Crystals of space group P31m that contain nitrogen: lattice parameter a, elastic constant C13 and Young's modulus

The table lists the lattice parameter a, elastic constant C13 and Young's modulus of 8 crystals of space group P31m that contain nitrogen, calculated with PBEsol in the unnamed code.

| crystal | a (Å) | C13 (GPa) | Young's modulus (GPa) |
|---|---|---|---|
| AlGa3In2N6 | 5.69 | 95.9 | 219 |
| Sc6AsN5 | 6.35 | 107.4 | 94 |
| ScIn5N6 | 6.11 | 97.1 | 135 |
| Al2Ga3InN6 | 5.57 | 97.4 | 253 |
| GaIn5N6 | 6.02 | 90.8 | 158 |
| In5BN6 | 5.84 | 101.4 | 181 |
| Ga6AsN5 | 5.74 | 78.5 | 219 |
| Al5GaN6 | 5.41 | 103.3 | 293 |

In most cases the Young's modulus is lower where the lattice parameter a is larger. The Young's modulus ranges from 94 GPa for Sc6AsN5 to 293 GPa for Al5GaN6. Mean Young's modulus: 255 GPa for the 3 crystals that contain aluminium, 157 GPa for the rest.